The maximum atomic spin moment, band gap and density reported here for 8 crystals that contain selenium are calculated values. I obtained them with PBEsol, as implemented in VASP, and list them in the table.

| crystal | structure | max. spin moment of an atom (μB) | band gap (eV) | density (g/cm³) |
|---|---|---|---|---|
| Mn2TeSe | Cm | 4.0 | 0.8 | 5.164 |
| SrMnSeO6 | P312 | 2.6 | 0.6 | 4.683 |
| Mn2CuAsSe4 | Cm | 3.9 | 0.3 | 5.204 |
| Mn2CuSbSe4 | Cm | 3.9 | 0.2 | 5.455 |
| Ca3MnReSe7 | I4mm | 3.5 | 0.0 | 5.287 |
| Y2Mn2Se7 | Fd-3m | 3.1 | 0.0 | 5.610 |
| Al4FeHgSe8 | F-43m | 3.2 | 0.0 | 5.430 |
| GdNbSe4 | C2/c | 6.8 | 0.0 | 6.490 |

The band gap and the density broadly run against each other in this table. A larger band gap usually comes with a lower density. An exception is Mn2CuSbSe4: its band gap of 0.2 eV is larger than that of Ca3MnReSe7 (0.0 eV), but its density is higher, 5.455 g/cm³ compared with 5.287 g/cm³.

Band gaps calculated with PBEsol are usually smaller than measured ones.